**Crystals that contain manganese and their elastic constant C12, transverse speed of sound, elastic constant C11 and elastic constant C33**

For 16 crystals that contain manganese we calculated the elastic constant C12, transverse speed of sound, elastic constant C11 and elastic constant C33 with MACE-MPA-0 in MACE, and the table collects those values.

```
crystal,structure,C12 (GPa),transverse speed of sound (km/s),C11 (GPa),C33 (GPa)
MnW3,R-3m,172.77,2.74,421,489.83
HfMn2SnO6,R3,145.49,3.19,288,215.21
MnFe5Co4,P4/mmm,142.67,3.44,256,247.85
Mn2Ni3Au3,P-4m2,140.62,2.04,183,200.64
Mn2Ni3Pd3,P-4m2,136.23,2.72,208,225.38
MnFe3Co2,P-3m1,107.88,3.24,320,356.83
Ti2MnFe,P4/mmm,96.09,3.56,334,348.35
Mn2Si5,P4/mmm,91.64,4.19,229,308.70
MnPtGe,P4_2/mmc,89.34,1.58,146,175.18
MnCo3Si3Pb,R3,84.54,2.56,207,172.30
MnFe7Ni5Ir,P4mm,75.96,3.09,316,273.74
Mn2NiPdSb2,R3m,71.60,2.18,145,157.99
Mn3Ga2Co6Si,I4/mmm,51.56,3.41,343,233.98
Mn5CuSe6,R-3,47.68,1.84,85,94.31
Mn2Hg2SeS3,R3m,36.86,1.44,64,72.39
MnCdTeSe,I-4m2,23.47,1.59,61,46.75
```

For transverse speed of sound, the two ends are Mn2Si5 at 4.19 km/s and Mn2Hg2SeS3 at 1.44 km/s. So transverse speed of sound and elastic constant C33 tend to rise together, and a higher transverse speed of sound generally means a higher elastic constant C33. Against the trend, MnFe5Co4 has a higher transverse speed of sound than MnW3, 3.44 km/s against 2.74 km/s, and an elastic constant C33 that is lower, 247.85 GPa against 489.83 GPa. Take the 3 crystals that contain selenium. Their mean transverse speed of sound is 1.62 km/s. For the remaining crystals it's 2.92 km/s.